# Hafnium-doped crystals and their calculated density of states near the Fermi level and change in volume per atom

The table summarizes the density of states near the Fermi level and change in volume per atom computed for 12 hafnium-doped crystals, using the HSE06 method as implemented in the unnamed plane-wave code.

```
crystal  crystal structure                      defect  DOS within 0.4 eV of the Fermi level (states/eV per atom)  change in volume (%)
Ru                     hcp  Hf-doped, cell of 36 atoms                                                      0.625                   1.4
Y4ScAs5               I4/m  Hf-doped, cell of 40 atoms                                                      0.093                  −0.5
MoN               P6_3/mmc  Hf-doped, cell of 72 atoms                                                      0.290                   0.5
Pd                     fcc  Hf-doped, cell of 27 atoms                                                      1.138                   1.1
TiCo2          cubic Laves  Hf-doped, cell of 24 atoms                                                      0.893                   1.5
TiAlCu2            Heusler  Hf-doped, cell of 32 atoms                                                      0.326                   1.3
NbCr2          cubic Laves  Hf-doped, cell of 24 atoms                                                      0.593                   0.8
Sc2C             CdI2 type  Hf-doped, cell of 27 atoms                                                      0.566                  −0.6
Nb2GaC            P6_3/mmc  Hf-doped, cell of 32 atoms                                                      0.317                   0.7
Zr5Ge3            P6_3/mcm  Hf-doped, cell of 32 atoms                                                      0.384                  −0.2
Ir                     fcc  Hf-doped, cell of 27 atoms                                                      0.655                   1.3
Nb4Al3              P6/mmm  Hf-doped, cell of 28 atoms                                                      0.600                   0.9
```

A broad positive correlation between density of states near the Fermi level and change in volume per atom is observed, with a higher density of states near the Fermi level mostly going together with a larger change in volume per atom. This tendency is not followed by Hf-doped Pd and Hf-doped Ru. Although the density of states near the Fermi level of Hf-doped Pd is higher (1.138 states/eV per atom against 0.625 states/eV per atom), its change in volume per atom of 1.1 % is smaller than the 1.4 % of Hf-doped Ru. A similar exception is presented by Hf-doped NbCr2 and Hf-doped TiAlCu2. For Hf-doped NbCr2, a higher density of states near the Fermi level was calculated (0.593 states/eV per atom, compared with 0.326 states/eV per atom for Hf-doped TiAlCu2), but the change in volume per atom obtained for Hf-doped NbCr2 (0.8 %) is smaller than that of Hf-doped TiAlCu2, which amounts to 1.3 %. The upper end of the density of states near the Fermi level range is occupied by Hf-doped Pd (1.138 states/eV per atom) and the lower end by Hf-doped Y4ScAs5 (0.093 states/eV per atom).